For 8 films that contain selenium, the mean nearest-neighbour distance and surface energy were calculated with PET-MAD-S 1.6, using UPET, and are collected in the table.

```
crystal        crystal structure    film  mean nearest-neighbour distance (Å)  surface energy (J/m²)
BeSe(110)            zinc blende   7.3 Å                               2.1765                  0.548
Ti2SeS(100)                 Imm2   9.9 Å                               2.4904                  1.397
Zn5Te4Se(010)                 Cm   6.4 Å                               2.5269                  0.383
MgSe(110)              rock salt  11.7 Å                               2.6163                  0.841
HgSe(110)            zinc blende  11.1 Å                               2.6333                  0.217
Pb3SeS2(010)                Immm   6.0 Å                               2.7036                  0.139
Pb5SeS4(100)                C2/m   6.2 Å                               2.7287                  0.470
PbSe(001)              rock salt  18.3 Å                               2.8679                  0.202
```

Where the surface energy is higher, the mean nearest-neighbour distance is usually smaller. Not all crystals follow this pattern. For Pb5SeS4(100), the surface energy is 0.470 J/m² and thus higher than the 0.217 J/m² of HgSe(110), while the mean nearest-neighbour distance of Pb5SeS4(100) (2.7287 Å) is larger than that of HgSe(110) (2.6333 Å).

At the top of the range in surface energy stands Ti2SeS(100) with 1.397 J/m². At the bottom stands Pb3SeS2(010) with 0.139 J/m². The mean surface energy is 0.270 J/m² for the 3 crystals that contain lead and 0.677 J/m² for all others.